Table of mean nearest-neighbour distance and density of states near the Fermi level for films with (001) faces

For 9 films with (001) faces, the table gives the mean nearest-neighbour distance and density of states near the Fermi level as calculated with PBEsol in VASP.

| crystal | crystal structure | film | mean nearest-neighbour distance (Å) | DOS within 0.2 eV of the Fermi level (states/eV per atom) |
|---|---|---|---|---|
| Ti2VC3(001) | Immm | 4.5 Å | 2.068 | 0.54 |
| Ir3Ru2(001) | – | 10 Å, Ru at the surface | 2.625 | 1.17 |
| LuS(001) | rock salt | 15.9 Å | 2.593 | 0.34 |
| Ta2NiPtB4(001) | – | 8 Å, Pt at the surface | 1.980 | 0.44 |
| CoP(001) | Pnma | 8.2 Å | 2.177 | 0.36 |
| TaC(001) | rock salt | 4.4 Å | 2.142 | 0.35 |
| Ni2PdPt(001) | – | 9 Å, Pt at the surface | 2.500 | 1.51 |
| Al2Ni(001) | – | 12 Å, Ni at the surface | 2.533 | 0.56 |
| Si2Sn9(001) | – | 9 Å, Si at the surface | 2.825 | 0.48 |

Si2Sn9(001) has the largest mean nearest-neighbour distance in the table, 2.825 Å, and Ta2NiPtB4(001) the smallest, 1.980 Å. For these crystals, the density of states near the Fermi level does not follow the mean nearest-neighbour distance in any clear way. The mean nearest-neighbour distance of Ni2PdPt(001) (2.500 Å) is close to that of Al2Ni(001) (2.533 Å). Their density of states near the Fermi level, however, differs clearly: 1.51 states/eV per atom for Ni2PdPt(001), 0.56 states/eV per atom for Al2Ni(001).